The table lists the density, refractive index at 589 nm and extinction coefficient at 589 nm of 11 crystals of space group I-42d, calculated with r2SCAN in VASP.

```
crystal,density (g/cm³),refractive index at 589 nm,extinction coefficient at 589 nm
BeGeP2,3.413,3.520,0.006
CuGeP2,4.432,1.906,0.651
MgGeP2,3.000,3.495,0.001
GaCuSe2,5.537,3.536,1.062
MgPbP2,4.612,3.172,1.628
ZnSnP2,4.526,4.013,0.357
CuBSe2,5.703,3.410,0.002
Zn2SiO4,4.650,1.792,0.000
GeSnP2,4.629,3.238,2.778
Zn2GeO4,5.241,1.957,0.000
MgSiAs2,3.593,3.535,0.007
```

The refractive index at 589 nm and the density show no clear relation in this table. With refractive index at 589 nm values of 3.495 and 3.536, MgGeP2 and GaCuSe2 are close in refractive index at 589 nm. Their density values, 3.000 g/cm³ and 5.537 g/cm³, are not. The 3 crystals that contain magnesium have a mean density of 3.735 g/cm³, against 4.766 g/cm³ for the others. Of the crystals in the table, CuBSe2 has the highest density, at 5.703 g/cm³, and MgGeP2 has the lowest density, at 3.000 g/cm³.